Band gap, volume per atom and maximum zone-centre phonon frequency without LO shift computed for crystals of two elements

The table lists 13 crystals of two elements with their band gap, volume per atom and maximum zone-centre phonon frequency without LO shift. Every value comes from my HSE06+D3(BJ) calculations in the unnamed code.

```
crystal,band gap (eV),volume per atom (Å³),"max. phonon at Γ, no LO shift (cm⁻¹)"
SiO2 (CdI2 type),8.628,9.13,878.8
HC2 (P2_1/c),3.064,9.49,3225.9
NiO2 (CdI2 type),2.711,9.68,721.5
GeO2 (CdI2 type),5.364,10.63,640.0
TaO2 (CdI2 type),0.000,12.06,636.4
SnO2 (CdI2 type),3.793,12.97,541.4
SeO2 (Aea2),2.699,16.14,975.3
SO2 (Aea2),4.333,18.11,1376.7
ZrS3 (P2_1/m),1.887,19.75,555.1
GaS (C2/m),2.648,20.90,387.3
SnS2 (P6_3/mmc),0.822,21.55,387.3
GaSe (C2/m),2.104,23.56,321.2
HgSe (P3_221),1.239,24.90,225.8
```

I get the highest maximum zone-centre phonon frequency without LO shift for HC2 (3225.9 cm⁻¹) and the lowest maximum zone-centre phonon frequency without LO shift for HgSe (225.8 cm⁻¹). Where the maximum zone-centre phonon frequency without LO shift is higher, the volume per atom is mostly smaller. One case that goes against this is SO2 and GeO2: SO2 has the higher maximum zone-centre phonon frequency without LO shift of the two (1376.7 cm⁻¹ against 640.0 cm⁻¹), yet its volume per atom of 18.11 Å³ is larger than the 10.63 Å³ of GeO2. I see this again for SeO2 against NiO2. The values of 975.3 cm⁻¹ and 721.5 cm⁻¹ make SeO2 the one with the higher maximum zone-centre phonon frequency without LO shift, whereas its volume per atom, at 16.14 Å³, is larger than the value for NiO2, 9.68 Å³. The series SiO2 878.8 cm⁻¹, GeO2 640.0 cm⁻¹, SnO2 541.4 cm⁻¹ shows the maximum zone-centre phonon frequency without LO shift dropping steadily as the element moves down the group.